This entry gives the calculated volume per atom and density for 10 crystals of space group C2, obtained with PBEsol in VASP. The mean atomic mass does not come from the calculations. It follows from the formula.

| crystal | mean atomic mass (u) | volume per atom (Å³) | density (g/cm³) |
|---|---|---|---|
| ScAlSi2O7 | 21.8 | 10.5 | 3.46 |
| YAlSi2O7 | 25.8 | 10.9 | 3.92 |
| LaAlSi2O7 | 30.4 | 11.5 | 4.39 |
| Al2BBiO6 | 37.0 | 12.0 | 5.13 |
| HfMoO5 | 50.6 | 12.1 | 6.92 |
| Al2Ga2SbAs3 | 67.5 | 24.2 | 4.62 |
| Ga2Cd2BiSbS8 | 68.0 | 24.9 | 4.54 |
| CdAg2SiSe2S2 | 72.3 | 23.1 | 5.19 |
| Zn6Te5Se | 92.4 | 27.0 | 5.70 |
| Te2Se | 111.4 | 28.9 | 6.39 |

The table shows a tendency for the volume per atom to be larger when the mean atomic mass is higher. One exception involves CdAg2SiSe2S2 and Al2Ga2SbAs3. The mean atomic mass of CdAg2SiSe2S2 (72.3 u) exceeds that of Al2Ga2SbAs3 (67.5 u), while its volume per atom (23.1 Å³) is smaller than that of Al2Ga2SbAs3 (24.2 Å³). In the series ScAlSi2O7 10.5 Å³, YAlSi2O7 10.9 Å³, LaAlSi2O7 11.5 Å³, one element moves down its group of the periodic table, and the volume per atom rises at each step. Averaged over the 5 crystals that contain oxygen, the volume per atom is 11.4 Å³. The remaining crystals average 25.6 Å³. Of all entries, Te2Se has the largest volume per atom (28.9 Å³) and ScAlSi2O7 the smallest volume per atom (10.5 Å³).